The table lists electron affinity, surface energy and band gap for 19 films that contain copper, calculated with PBE in CP2K 2026.2.

| crystal | crystal structure | film | electron affinity (eV) | surface energy (J/m²) | band gap (eV) |
|---|---|---|---|---|---|
| AlInCu2O4(010) | C2/m | 6.2 Å | 4.404 | 0.8 | 0.33 |
| ScInCu2O4(11-20) | P-3m1 | 5.0 Å | 4.041 | 0.9 | 0.33 |
| Cu2O(111) | Pn-3m | 12.5 Å | 4.428 | 0.7 | 0.40 |
| GaCuO2(11-20) | P6_3/mmc | 7.6 Å | 4.337 | 0.9 | 0.41 |
| CuAgAs2Te2(100) | Pmn2_1 | 6.5 Å | 3.934 | 0.2 | 0.69 |
| AlGaCu2O4(010) | C2/m | 5.9 Å | 3.965 | 1.0 | 0.84 |
| CuAgBr2(11-20) | R3m | 8.4 Å | 4.260 | 0.0 | 0.85 |
| SrCuP(11-20) | P6_3/mmc | 4.1 Å | 2.463 | 0.8 | 0.92 |
| InCu3O2(0001) | R-3m | 6.5 Å | 3.744 | 0.1 | 0.98 |
| ScCuS2(11-20) | P3m1 | 9.3 Å | 3.808 | 0.6 | 1.09 |
| InCuSe2(11-20) | R3m | 4.2 Å | 4.170 | 0.2 | 1.16 |
| GaCuS2(110) | I-42d | 7.6 Å | 4.107 | 0.4 | 1.25 |
| CuAgCl2(11-20) | P3m1 | 3.9 Å | 3.763 | 0.0 | 1.35 |
| YCuTeO(11-20) | P3m1 | 6.0 Å | 2.756 | 0.2 | 1.37 |
| CuCl(110) | zinc blende | 3.8 Å | 3.397 | 0.0 | 1.41 |
| InCuTe2(010) | C2/m | 4.1 Å | 3.732 | 0.1 | 1.49 |
| YCuO2(11-20) | R-3m | 5.3 Å | 1.909 | 1.0 | 1.73 |
| LaCuO2(11-20) | R-3m | 5.8 Å | 1.554 | 0.8 | 1.81 |
| CuScO2(11-20) | P6_3/mmc | 8.1 Å | 2.155 | 1.0 | 2.09 |

The electron affinity ranges from 1.554 eV for LaCuO2(11-20) to 4.428 eV for Cu2O(111). Sorting by band gap roughly reverses the order by electron affinity, with smaller electron affinities mostly among crystals of larger band gap. Not every pair fits. Although the band gap of CuAgCl2(11-20) is larger than that of SrCuP(11-20) (1.35 eV, 0.92 eV), its electron affinity, 3.763 eV, is larger than the 2.463 eV of SrCuP(11-20).